Computed surface energy and mean nearest-neighbour distance of selected films with (111) faces

The surface energy and mean nearest-neighbour distance of 11 films with (111) faces are given in the table below. None of these values is measured: each was calculated with SevenNet-0 in SevenNet.

\begin{tabular}{lrrrr}
\hline
crystal & crystal structure & film & surface energy (J/m²) & mean nearest-neighbour distance (Å) \\
\hline
Ir(111) & fcc & 19.9 Å & 2.027 & 2.6968 \\
CeB6(111) & Pm-3m & 9.5 Å & 1.472 & 1.7867 \\
CoSi2(111) & fluorite & 6.2 Å & 0.948 & 2.2788 \\
CrAu3(111) & Cu3Au type & 4.7 Å & 0.709 & 2.8826 \\
Co3Pt(111) & Cu3Au type & 8.3 Å & 1.477 & 2.4767 \\
W(111) & bcc & 22.8 Å & 4.421 & 2.6496 \\
Al3Cu(111) & Cu3Au type & 6.7 Å & 0.546 & 2.6854 \\
PbF2(111) & fluorite & 13.8 Å & 0.211 & 2.4947 \\
FeNi3(111) & Cu3Au type & 6.0 Å & 1.748 & 2.4629 \\
Ge(111) & Pm-3m & 9.2 Å & 0.430 & 2.5992 \\
Al(111) & fcc & 16.2 Å & 0.592 & 2.8361 \\
\hline
\end{tabular}

No clear trend links the mean nearest-neighbour distance to the surface energy in this set of results. The surface energy is highest for W(111), at 4.421 J/m², and lowest for PbF2(111), at 0.211 J/m².